Band gap, Poisson's ratio, Young's modulus and bulk modulus for a set of crystals of space group Pm that contain sulfur

The table below lists the band gap, Poisson's ratio, Young's modulus and bulk modulus of 7 crystals of space group Pm that contain sulfur, as calculated with r2SCAN+D3(BJ) in the unnamed plane-wave code.

```
crystal     band gap (eV)  Poisson's ratio  Young's modulus (GPa)  bulk modulus (GPa)
GeSnSe2S2             0.6            0.246                   55.2                  36
Bi3SbSe4S2            0.5            0.241                   50.1                  32
Th2Se3S3              1.9            0.276                   43.1                  32
Th2SeS5               1.9            0.290                   41.4                  33
BiSb3Se4S2            0.4            0.223                   40.1                  24
ThSe2S                1.5            0.289                   39.1                  31
Au2C2SN2O             1.9            0.360                   13.5                  16
```

As a rule, the crystals with the higher Poisson's ratio are also those with the larger band gap. This does not hold for ThSe2S and Th2Se3S3. The Poisson's ratio of ThSe2S is higher (0.289 against 0.276), but its band gap is smaller (1.5 eV against 1.9 eV). The mean band gap is 1.8 eV among the 3 crystals that contain thorium and 0.8 eV among those that do not.